Volume per atom, formation energy and density across crystals that contain silver

Here we have 11 crystals that contain silver, and the table gives their volume per atom, formation energy and density as we calculate them with PBE in VASP. We work out the mean atomic mass from the formula, so it isn't a result of the calculations.

```json
[
  {"crystal": "Cu3Ag3AsN (Pmmm)", "volume per atom (Å³)": 22.985, "formation energy (eV/atom)": 0.566, "density (g/cm³)": 5.447, "mean atomic mass (u)": 75},
  {"crystal": "In3CoAg2Sn2 (Pm)", "volume per atom (Å³)": 22.366, "formation energy (eV/atom)": 0.091, "density (g/cm³)": 7.949, "mean atomic mass (u)": 107},
  {"crystal": "Ti3Ag (Imm2)", "volume per atom (Å³)": 17.283, "formation energy (eV/atom)": 0.082, "density (g/cm³)": 6.040, "mean atomic mass (u)": 63},
  {"crystal": "InCu2Ag (P3m1)", "volume per atom (Å³)": 16.063, "formation energy (eV/atom)": 0.060, "density (g/cm³)": 9.040, "mean atomic mass (u)": 87},
  {"crystal": "AlAg3 (I4/mmm)", "volume per atom (Å³)": 17.105, "formation energy (eV/atom)": -0.060, "density (g/cm³)": 8.509, "mean atomic mass (u)": 88},
  {"crystal": "Ag6TeSBr2 (C2)", "volume per atom (Å³)": 25.445, "formation energy (eV/atom)": -0.178, "density (g/cm³)": 6.308, "mean atomic mass (u)": 97},
  {"crystal": "K8Ag2Au2Bi3Sb (Cm)", "volume per atom (Å³)": 36.306, "formation energy (eV/atom)": -0.411, "density (g/cm³)": 4.777, "mean atomic mass (u)": 104},
  {"crystal": "LiAgN2O4 (Cm)", "volume per atom (Å³)": 12.947, "formation energy (eV/atom)": -0.531, "density (g/cm³)": 3.316, "mean atomic mass (u)": 26},
  {"crystal": "Ag3AsO4 (P-43n)", "volume per atom (Å³)": 15.126, "formation energy (eV/atom)": -0.623, "density (g/cm³)": 6.347, "mean atomic mass (u)": 58},
  {"crystal": "LiAgF2 (P6_3/mmc)", "volume per atom (Å³)": 11.474, "formation energy (eV/atom)": -1.945, "density (g/cm³)": 5.529, "mean atomic mass (u)": 38},
  {"crystal": "TaAgO3 (R3c)", "volume per atom (Å³)": 12.459, "formation energy (eV/atom)": -2.002, "density (g/cm³)": 8.978, "mean atomic mass (u)": 67}
]
```

If we scan the volume per atom column, K8Ag2Au2Bi3Sb comes out on top and LiAgF2 ends up at the bottom. If we compare any two crystals, the one with the larger volume per atom most often has the higher mean atomic mass as well.

Cu3Ag3AsN breaks this: its volume per atom is 22.985 Å³ against 17.105 Å³ for AlAg3, so it has the larger volume per atom, yet its mean atomic mass of 75 u is lower than the 88 u of AlAg3. Now look at Ti3Ag and InCu2Ag, which give another exception. The volume per atom of Ti3Ag is larger (17.283 Å³ versus 16.063 Å³), but its mean atomic mass comes out lower than that of InCu2Ag (63 u versus 87 u). Volumes from PBE are usually slightly larger than the measured ones, so the densities end up slightly low. These calculations do not tell us whether all of these crystals can be made, and some of them exist only on paper.